# Mean nearest-neighbour distance, band gap, maximum atomic spin moment and density of crystals that contain oxygen

The table below lists the mean nearest-neighbour distance, band gap, maximum atomic spin moment and density of 8 crystals that contain oxygen, all calculated with PBE in VASP. The band gaps came from PBE, which usually gives values below those measured.

```
crystal               mean nearest-neighbour distance (Å)  band gap (eV)  max. spin moment of an atom (μB)  density (g/cm³)
GaInCu2O5 (P6_3/mmc)                               1.9892           0.00                               0.6             5.98
MnGeO3 (R-3)                                       1.9508           0.93                               4.4             5.38
YTi4Cu3O12 (Im-3)                                  2.0126           0.00                               0.4             5.28
Ti3InO6 (R3)                                       2.0223           0.00                               0.9             5.17
Ti2NbVO8 (Immm)                                    1.9788           0.00                               1.6             4.66
FeO2 (Fd-3m)                                       1.8954           0.00                               1.8             4.58
MgCuO2 (Ama2)                                      1.9622           0.00                               0.6             3.94
FeCO3 (R-3c)                                       1.4706           0.00                               3.6             3.89
```

The mean nearest-neighbour distance ranged from 1.4706 Å for FeCO3 to 2.0223 Å for Ti3InO6, so these two crystals had the smallest and the largest mean nearest-neighbour distance in the set. The mean nearest-neighbour distance and the maximum atomic spin moment mostly ran in opposite directions: crystals with a larger mean nearest-neighbour distance generally showed a smaller maximum atomic spin moment. The tendency did not hold for Ti3InO6 and GaInCu2O5. Although the mean nearest-neighbour distance of Ti3InO6 was larger (2.0223 Å, compared with 1.9892 Å), its maximum atomic spin moment came out larger (0.9 μB, compared with 0.6 μB). Although their mean nearest-neighbour distance was almost equal, at 1.9508 Å for MnGeO3 and 1.9622 Å for MgCuO2, the maximum atomic spin moment differed clearly, with 4.4 μB for MnGeO3 and 0.6 μB for MgCuO2.